For 10 films with (11-20) faces, we calculated the work function, mean nearest-neighbour distance, surface energy and density of states near the Fermi level with PBEsol, using GPAW 26.7.0. The results are collected in the table that follows.

| crystal | crystal structure | film | work function (eV) | mean nearest-neighbour distance (Å) | surface energy (J/m²) | DOS within 0.2 eV of the Fermi level (states/eV per atom) |
|---|---|---|---|---|---|---|
| NbN(11-20) | WC type | 10.3 Å | 4.125 | 2.15 | 3.235 | 0.5 |
| WP(11-20) | WC type | 11.2 Å | 4.763 | 2.42 | 2.643 | 0.6 |
| Si3C(11-20) | P3m1 | 10.1 Å | 4.665 | 2.00 | 0.633 | 0.2 |
| AlAg(11-20) | R-3m | 5.8 Å | 4.028 | 2.64 | 1.020 | 0.3 |
| TiWC(11-20) | P3m1 | 4.5 Å | 3.695 | 2.03 | 3.515 | 0.8 |
| OsMo(11-20) | WC type | 5.5 Å | 4.545 | 2.56 | 3.291 | 0.9 |
| AlCo(11-20) | R-3m | 8.0 Å | 4.183 | 2.42 | 2.076 | 0.9 |
| PtRh(11-20) | R-3m | 8.2 Å | 5.146 | 2.63 | 2.480 | 1.8 |
| TiS(11-20) | WC type | 9.7 Å | 3.640 | 2.42 | 1.995 | 0.9 |
| GaCuPtAs(11-20) | P3m1 | 7.6 Å | 4.805 | 2.41 | 0.983 | 0.4 |

Among these crystals, no consistent link between the surface energy and the work function stands out. The largest work function belongs to PtRh(11-20) (5.146 eV), while TiS(11-20) has the smallest (3.640 eV).